Using SIESTA with LDA, I calculated the minimum optical phonon frequency and formation energy of 9 crystals that contain platinum, and these are the values.

```
crystal                min. optical phonon at Γ (cm⁻¹)  formation energy (eV/atom)
HfPtSi (half-Heusler)                           189.31                      −1.065
GaInPt (half-Heusler)                           143.90                      −0.459
LiAlPtSn (F-43m)                                124.67                      −0.546
Al3Pt2 (P-3m1)                                  111.86                      −0.980
Fe2PdPt (Pmmm)                                  100.17                      −0.089
PtSn (NiAs type)                                 78.87                      −0.498
PdPtTeSe (Pmm2)                                  75.38                      −0.047
PtGe2 (Cmce)                                     60.61                      −0.299
Pt2Bi2Te5 (P-3m1)                                30.79                      −0.158
```

The highest formation energy I found is that of PdPtTeSe (−0.047 eV/atom). The lowest formation energy is that of HfPtSi (−1.065 eV/atom). Most crystals with a higher minimum optical phonon frequency have a lower formation energy. One exception is GaInPt: its minimum optical phonon frequency is higher than that of Al3Pt2 (143.90 cm⁻¹ against 111.86 cm⁻¹), yet its formation energy is higher (−0.459 eV/atom against −0.980 eV/atom). Fe2PdPt and PtGe2 are a further exception: Fe2PdPt has the higher minimum optical phonon frequency (100.17 cm⁻¹ against 60.61 cm⁻¹), yet its formation energy is higher than that of PtGe2 (−0.089 eV/atom against −0.299 eV/atom).